Maximum atomic spin moment and distance to the site's neighbours of point defects in crystals that contain tungsten

For 17 point defects in crystals that contain tungsten, the maximum atomic spin moment and distance to the site's neighbours were calculated with PBEsol using the unnamed plane-wave code. The results are given in the table.

\begin{tabular}{lrrrr}
\hline
crystal & crystal structure & defect & max. spin moment of an atom (μB) & mean distance to neighbours (Å) \\
\hline
BaWO4 & I4\_1/a & Rb-doped, cell of 24 atoms & 0.08 & 2.8361 \\
Pt2WMo & Pmm2 & Mn-doped, cell of 32 atoms & 2.96 & 2.7580 \\
TaW5Mo2 & Pm & Fe-doped, cell of 32 atoms & 2.16 & 2.7071 \\
ReW6 & C2/m & Mn-doped, cell of 28 atoms & 2.45 & 2.7050 \\
WMo & C2/m & Mn-doped, cell of 24 atoms & 2.00 & 2.7031 \\
WMo2 & C2/m & Mn-doped, cell of 36 atoms & 1.94 & 2.6996 \\
WSi2 & I4/mmm & Fe-doped, cell of 27 atoms & 1.37 & 2.5726 \\
W3MoSi8 & P2/m & Mn-doped, cell of 24 atoms & 0.70 & 2.5541 \\
BaCaW2O8 & I-4 & In-doped, cell of 48 atoms & 0.27 & 2.5539 \\
VAl2Fe4W & P4/mmm & Zn-doped, cell of 32 atoms & 0.78 & 2.5347 \\
CrWSi4 & C2/m & Mn-doped, cell of 36 atoms & 0.28 & 2.5291 \\
TaWMo2N4 & P-6m2 & Mn-doped, cell of 32 atoms & 2.68 & 2.2176 \\
VWN2 & Imm2 & Mn-doped, cell of 32 atoms & 2.77 & 2.1721 \\
MgWO4 & P2/c & 25\% Cu & 0.63 & 2.0751 \\
WS2 & – & N-doped, sheet, cell of 36 atoms & 0.21 & 2.0002 \\
WSiC2 & P3m1 & 25\% Fe & 1.55 & 1.9379 \\
WMoN2 & P3m1 & 11.1\% Mn & 1.12 & 1.8872 \\
\hline
\end{tabular}

The maximum atomic spin moment ranges from 0.08 μB for Rb-doped BaWO4 to 2.96 μB for Mn-doped Pt2WMo. The distance to the site's neighbours and the maximum atomic spin moment show no systematic relation here. A mean maximum atomic spin moment of 0.33 μB is found for the 3 crystals that contain oxygen, and one of 1.64 μB for the rest.